# Ionisation energy, electron affinity and minimum direct gap of films with (11-20) faces, computed values

The table below lists the ionisation energy, electron affinity and minimum direct gap of 15 films with (11-20) faces, all calculated with HSE06@PBE in GPAW 26.7.0. The crystal structures used here had been relaxed beforehand with r2SCAN.

| crystal | crystal structure | film | ionisation energy (eV) | electron affinity (eV) | minimum direct gap (eV) |
|---|---|---|---|---|---|
| Ba2PCl(11-20) | R-3m | 6.9 Å | 3.3 | 2.05 | 1.3 |
| Ca2BrN(11-20) | R-3m | 5.5 Å | 3.5 | 2.11 | 1.5 |
| SrGaSiH(11-20) | P3m1 | 8.4 Å | 4.2 | 3.14 | 1.2 |
| AlSb(11-20) | wurtzite | 10.9 Å | 5.3 | 3.60 | 2.0 |
| SiGe3(11-20) | R3m | 4.0 Å, H-capped | 5.3 | 2.52 | 2.8 |
| MgS2(11-20) | R-3m | 9.8 Å | 5.6 | 3.53 | 2.3 |
| AlBN2(11-20) | R3m | 4.3 Å | 5.7 | 3.27 | 2.5 |
| LaLuO3(11-20) | P3m1 | 3.7 Å | 5.8 | 1.37 | 4.6 |
| MgZn2Te3(11-20) | P3m1 | 8.7 Å | 5.9 | 3.10 | 2.8 |
| MgCdTe2(11-20) | R3m | 6.9 Å | 5.9 | 3.33 | 2.6 |
| MgZnO2(11-20) | P-6m2 | 7.0 Å | 6.2 | 3.17 | 4.1 |
| MgZnSeS(11-20) | P3m1 | 6.0 Å | 6.7 | 3.07 | 3.7 |
| MgCdS2(11-20) | P3m1 | 8.2 Å | 7.0 | 3.56 | 3.5 |
| Al2O3(11-20) | R3m | 9.1 Å | 8.0 | 2.83 | 5.3 |
| Li2TaNbO6(11-20) | R-3 | 10.3 Å | 8.2 | 3.02 | 5.2 |

No evident connection between the electron affinity and the minimum direct gap emerges from these data. Taken separately, the 6 crystals that contain magnesium average 3.29 eV in electron affinity, and the rest average 2.66 eV.